# Crystals of space group P4/mmm: formation energy, shear modulus and elastic constant C33

The values of formation energy, shear modulus and elastic constant C33 in the table come from MACE-MPA-0 calculations in MACE 0.3.16 on 9 crystals of space group P4/mmm.

\begin{tabular}{lrrr}
\hline
crystal & formation energy (eV/atom) & shear modulus (GPa) & C33 (GPa) \\
\hline
In2ICl & -0.715 & 6 & 35.2 \\
GaAu5P & 0.052 & 7 & 110.7 \\
LiHgO & -0.924 & 30 & 226.5 \\
Mg2Co2N & 0.006 & 45 & 279.9 \\
Ba3TaSn2O9 & -2.601 & 81 & 191.1 \\
BaHfAl2O6 & -2.970 & 90 & 298.3 \\
FePdPt2 & -0.182 & 92 & 303.3 \\
Sr2HfTiO6 & -3.395 & 101 & 324.1 \\
HfAl2GeO6 & -2.499 & 104 & 379.0 \\
\hline
\end{tabular}

Crystals with a higher elastic constant C33 mostly have a higher shear modulus as well. One exception involves LiHgO and Ba3TaSn2O9. The elastic constant C33 of LiHgO is higher (226.5 GPa against 191.1 GPa), but its shear modulus is lower (30 GPa against 81 GPa). For the 3 crystals that contain hafnium, the mean elastic constant C33 is 333.8 GPa, while the remaining crystals average 191.1 GPa.